Using VASP and r2SCAN, the band gaps were calculated for 8 crystals of space group P4_2/mnm. The results are tabulated below. The geometries were taken from an earlier relaxation performed with PBE. The mean atomic mass is not a calculated result but follows directly from the chemical formula.

<table>
<tr><th>crystal</th><th>band gap (eV)</th><th>mean atomic mass (u)</th></tr>
<tr><td>TiO2</td><td>2.2</td><td>26.62</td></tr>
<tr><td>Y3Al2</td><td>0.0</td><td>64.14</td></tr>
<tr><td>MgTa2O6</td><td>3.3</td><td>53.58</td></tr>
<tr><td>NbO2</td><td>0.0</td><td>41.63</td></tr>
<tr><td>Ta</td><td>0.0</td><td>180.95</td></tr>
<tr><td>Al2TeO6</td><td>2.4</td><td>30.84</td></tr>
<tr><td>TaO2</td><td>0.0</td><td>70.98</td></tr>
<tr><td>SrLi4B2O6</td><td>4.8</td><td>17.92</td></tr>
</table>

There is a general tendency for the mean atomic mass to decrease as the band gap increases, with some departures from it. The trend does not hold for MgTa2O6 and TiO2. Although the band gap of MgTa2O6 is larger (3.3 eV compared with 2.2 eV), its mean atomic mass of 53.58 u is higher than the 26.62 u of TiO2.